For 11 crystals that contain bromine, the density and band gap were computed at the PBE level with SIESTA. The results are collected in the table.

| crystal | density (g/cm³) | band gap (eV) |
|---|---|---|
| Na2BrCl (R-3m) | 2.6 | 4.24 |
| Na2BrClO6 (Cm) | 2.6 | 3.36 |
| Sr2BBrN2 (R-3m) | 3.7 | 2.46 |
| Cs2AlInBr2Cl4 (I4/mmm) | 3.6 | 2.41 |
| Cs2Pb2Br3Cl3 (P-4m2) | 4.2 | 1.97 |
| Rb6Br4O (R-3c) | 3.3 | 1.58 |
| Ca4GeBr4 (P-43m) | 2.8 | 0.48 |
| Cs2Au2Br3Cl3 (Fmm2) | 4.9 | 0.37 |
| HfBrCl (P4/nmm) | 7.4 | 0.00 |
| Cu2BrF (Pmmn) | 5.9 | 0.00 |
| MgVPBr (P4/mmm) | 4.0 | 0.00 |

Crystals with a larger band gap tend to have a lower density. Against this trend, the density of Sr2BBrN2 (3.7 g/cm³) is higher than that of Ca4GeBr4 (2.8 g/cm³), even though the band gap of Sr2BBrN2 (2.46 eV) is larger than that of Ca4GeBr4 (0.48 eV). Cs2Au2Br3Cl3 and MgVPBr also depart from the tendency. Although a larger band gap is found for Cs2Au2Br3Cl3 (0.37 eV against 0.00 eV), its density is higher, with 4.9 g/cm³ against 4.0 g/cm³ for MgVPBr.

The band gaps given by PBE are, as a rule, smaller than the measured values.